The table lists the density, formation energy and mean nearest-neighbour distance of 8 crystals that contain iron, calculated with MACE-MPA-0 in MACE 0.3.16.

| crystal | structure | density (g/cm³) | formation energy (eV/atom) | mean nearest-neighbour distance (Å) |
|---|---|---|---|---|
| CaTaFe4 | F-43m | 8.4 | 0.1393 | 2.6248 |
| Fe8Co7Ni | P4/mmm | 8.2 | -0.0435 | 2.4700 |
| AlGaFe2 | P4/mmm | 7.2 | -0.1948 | 2.4988 |
| FeCo2Ni4Ag | Pmm2 | 9.0 | 0.1256 | 2.5077 |
| FeB2 | Pnma | 6.0 | -0.2413 | 1.8332 |
| Al2Fe | P4/mmm | 4.0 | -0.3055 | 2.4596 |
| MnFe5 | P-3m1 | 8.6 | 0.0854 | 2.4584 |
| TaFeS4 | Cmmm | 5.7 | -0.5800 | 2.2868 |

A higher formation energy is, in most cases, accompanied by a larger mean nearest-neighbour distance. Compared with AlGaFe2, MnFe5 has a higher formation energy (0.0854 eV/atom against -0.1948 eV/atom) but a smaller mean nearest-neighbour distance (2.4584 Å against 2.4988 Å), contrary to the trend. The mean nearest-neighbour distance spans from 1.8332 Å for FeB2 to 2.6248 Å for CaTaFe4.